Calculated volume per atom, elastic constant C11 and shear modulus for crystals of the CsCl type that contain silver

For 9 crystals of the CsCl type that contain silver we calculated the volume per atom, elastic constant C11 and shear modulus with PET-OMat-S, using UPET, and the results are collected in the following table. The column with the mean atomic mass needs no calculation, since the formula fixes it.

| crystal | volume per atom (Å³) | mean atomic mass (u) | C11 (GPa) | shear modulus (GPa) |
|---|---|---|---|---|
| AgPb | 24.504 | 157.5 | 48.6 | 6 |
| LaAg | 28.192 | 123.4 | 74.2 | 19 |
| CdAg | 19.522 | 110.1 | 75.0 | 16 |
| YAg | 24.202 | 98.4 | 96.3 | 28 |
| ZnAg | 16.145 | 86.6 | 89.8 | 20 |
| ScAg | 20.305 | 76.4 | 89.7 | 23 |
| CaAg | 25.755 | 74.0 | 49.6 | 14 |
| MgAg | 18.528 | 66.1 | 79.4 | 28 |
| LiAg | 16.098 | 57.4 | 43.3 | 12 |

Along ScAg 23 GPa, YAg 28 GPa, LaAg 19 GPa, where a single element moves down its group, the shear modulus follows no steady direction. As a rule of thumb for this table, the elastic constant C11 is higher in crystals whose shear modulus is higher. Not every pair fits. MgAg has a shear modulus of 28 GPa and ZnAg one of 20 GPa, so the shear modulus of MgAg is higher, but the elastic constant C11 of MgAg is lower: 79.4 GPa, compared with 89.8 GPa for ZnAg.